# Data set: surface energy and mean nearest-neighbour distance of films with (11-20) faces

The table below covers 7 films with (11-20) faces and gives the surface energy and mean nearest-neighbour distance of each. PET-MAD-S 1.6 calculations in UPET 0.3.1 supply every value.

| crystal | crystal structure | film | surface energy (J/m²) | mean nearest-neighbour distance (Å) |
|---|---|---|---|---|
| Sr2N(11-20) | R-3m | 7.6 Å | 0.6 | 2.3636 |
| Cd3SeS2(11-20) | P3m1 | 6.4 Å | 0.5 | 2.5055 |
| RuMo(11-20) | WC type | 8.2 Å | 2.8 | 2.6120 |
| AlGa2As3(11-20) | P3m1 | 10.2 Å | 0.7 | 2.4387 |
| Rh(11-20) | hcp | 8.2 Å | 2.5 | 2.5743 |
| GaInAsN(11-20) | R3m | 7.1 Å | -0.1 | 2.1455 |
| Ga2AsN(11-20) | R3m | 7.3 Å | 0.3 | 2.0394 |

The surface energy ranges from -0.1 J/m² for GaInAsN(11-20) to 2.8 J/m² for RuMo(11-20). The data show a tendency for the mean nearest-neighbour distance to follow the surface energy, so crystals with a higher surface energy mostly show a larger mean nearest-neighbour distance. The tendency does not hold for Sr2N(11-20) and Cd3SeS2(11-20). Although Sr2N(11-20) has a higher surface energy (0.6 J/m², against 0.5 J/m² for Cd3SeS2(11-20)), its mean nearest-neighbour distance of 2.3636 Å is smaller than the 2.5055 Å of Cd3SeS2(11-20). For the 3 crystals that contain nitrogen, the surface energy averages 0.3 J/m², compared with 1.6 J/m² for the rest.